### Defect formation energy and gap between filled and empty levels of point defects in crystals that contain zinc

Below are 8 point defects in crystals that contain zinc with their defect formation energy and gap between filled and empty levels. The values come from PBE+D3(BJ) calculations run in CP2K.

```
crystal     crystal structure                                                                                        defect  defect formation energy (eV)  gap between filled and empty levels (eV)
Zn3Se2S                P6_3mc                                                   Zn vacancy (next to 4 Se), cell of 35 atoms                           3.2                                      0.00
ZnCd2HgTe4                I-4                                             Hg-on-Cd antisite (site 1 of 2), cell of 40 atoms                           0.6                                      0.28
MgZn2O3                 P-3m1                          Zn vacancy, +3% biaxial strain in the (0001) plane, cell of 23 atoms                           4.8                                      0.00
Mg2ZnCdO4              P4/mmm                                                                  Mg vacancy, cell of 31 atoms                           5.9                                      0.00
ZnI2O6                     P3                                                             Li interstitial, cell of 28 atoms                          -2.2                                      0.00
ZnCdP2S6                   C2                                                                   P vacancy, cell of 29 atoms                           2.7                                      0.32
ZnCd3S4                    Cm                                                             Li interstitial, cell of 33 atoms                          -0.1                                      0.00
ZnCdSe2                   R3m  Se vacancy (next to 3 Cd and 1 Zn), +2% biaxial strain in the (0001) plane, cell of 27 atoms                           2.2                                      1.36
```

Knowing the defect formation energy of a crystal here says little about its gap between filled and empty levels. The defect formation energy ranges from -2.2 eV for the Li interstitial in ZnI2O6 to 5.9 eV for the Mg vacancy in Mg2ZnCdO4.